Using UPET 0.3.1 and PET-OMAD-S, the maximum zone-centre phonon frequency without LO shift and mean nearest-neighbour distance were calculated for 20 crystals of space group P4mm. The results are tabulated below.

| crystal | max. phonon at Γ, no LO shift (cm⁻¹) | mean nearest-neighbour distance (Å) |
|---|---|---|
| BaZrAg2Sb4 | 162 | 2.97 |
| BaHfAg2Sb4 | 153 | 2.97 |
| BaTiAg2Sb4 | 199 | 2.93 |
| InAg9AuSn | 162 | 2.89 |
| InCuSn | 124 | 2.89 |
| AlIn4Sb4P | 260 | 2.89 |
| Cu3Ag3Sn2 | 166 | 2.73 |
| SrCd2AsP | 293 | 2.71 |
| Zn2AlAg2As | 249 | 2.63 |
| Li2PbAsP | 414 | 2.59 |
| TaAlCoRu | 379 | 2.58 |
| TaV2MoGe2 | 323 | 2.55 |
| AlAg2Pt2As | 335 | 2.55 |
| Mg2ZnCuS4 | 316 | 2.46 |
| CsTi2PC | 563 | 2.38 |
| KTi2PC | 568 | 2.31 |
| Sc2GaIn3N6 | 692 | 2.19 |
| Hf3TiC2N2 | 633 | 2.18 |
| ScAlIn2N4 | 729 | 2.11 |
| CrReO6 | 929 | 1.74 |

In general, the mean nearest-neighbour distance falls as the maximum zone-centre phonon frequency without LO shift rises, though not in every case. The trend does not hold for Li2PbAsP and Mg2ZnCuS4. Although the maximum zone-centre phonon frequency without LO shift of Li2PbAsP is higher (414 cm⁻¹ compared with 316 cm⁻¹), its mean nearest-neighbour distance of 2.59 Å is larger than the 2.46 Å of Mg2ZnCuS4.